### Point defects in crystals that contain antimony: defect formation energy, outward shift of the neighbours and maximum shift of a host atom

This table lists 9 point defects in crystals that contain antimony. For each one it gives the defect formation energy, outward shift of the neighbours and maximum shift of a host atom. All values were calculated with MACE-MPA-0+D3(BJ) in MACE.

<table>
<tr><th>crystal</th><th>crystal structure</th><th>defect</th><th>defect formation energy (eV)</th><th>mean outward shift of neighbours (Å)</th><th>max. shift of a host atom (Å)</th></tr>
<tr><td>Sb2Te2Se</td><td>P1</td><td>Te vacancy (site 2 of 4), cell of 29 atoms</td><td>1.498</td><td>-0.18</td><td>0.369</td></tr>
<tr><td>Bi3SbTe6</td><td>R3m</td><td>Bi-on-Te antisite (site 4 of 6), cell of 30 atoms</td><td>0.539</td><td>-0.07</td><td>0.067</td></tr>
<tr><td>Sb2TeSe</td><td>P3m1</td><td>Sb vacancy (site 1 of 6), cell of 35 atoms</td><td>0.818</td><td>0.04</td><td>0.163</td></tr>
<tr><td>ScSb3Te2Se4</td><td>R3m</td><td>Sb vacancy (site 2 of 3), cell of 29 atoms</td><td>1.283</td><td>-0.17</td><td>0.276</td></tr>
<tr><td>GaInSbP</td><td>Pmm2</td><td>In-on-P antisite, cell of 32 atoms</td><td>1.350</td><td>0.19</td><td>0.307</td></tr>
<tr><td>Sb2SeSI2</td><td>Pmn2_1</td><td>Sb vacancy (5-fold site), cell of 23 atoms</td><td>2.413</td><td>-0.53</td><td>2.155</td></tr>
<tr><td>In6SbAsP4</td><td>C222</td><td>In vacancy (next to 1 As, 2 P and 1 Sb), cell of 23 atoms</td><td>2.073</td><td>-0.62</td><td>2.212</td></tr>
<tr><td>In5Sb2P3</td><td>Cm</td><td>Sb vacancy (site 2 of 2), cell of 29 atoms</td><td>1.243</td><td>-0.62</td><td>0.808</td></tr>
<tr><td>AlGaSbAs</td><td>R3m</td><td>Ga vacancy, +0.8% biaxial strain in the (0001) plane, cell of 27 atoms</td><td>1.894</td><td>-0.32</td><td>0.358</td></tr>
</table>

Put the defect formation energy next to the maximum shift of a host atom. Mostly, when one goes up, so does the other. The trend isn't perfect. Compare the In-on-P antisite in GaInSbP with the Sb vacancy in In5Sb2P3. Defect formation energy: 1.350 eV and 1.243 eV. Maximum shift of a host atom: 0.307 Å and 0.808 Å. So the In-on-P antisite in GaInSbP has the higher defect formation energy, but its maximum shift of a host atom is smaller. Mean defect formation energy: 1.034 eV for the 4 crystals that contain tellurium, 1.795 eV for the others. The defect formation energy runs from 0.539 eV for the Bi-on-Te antisite in Bi3SbTe6 up to 2.413 eV for the Sb vacancy in Sb2SeSI2.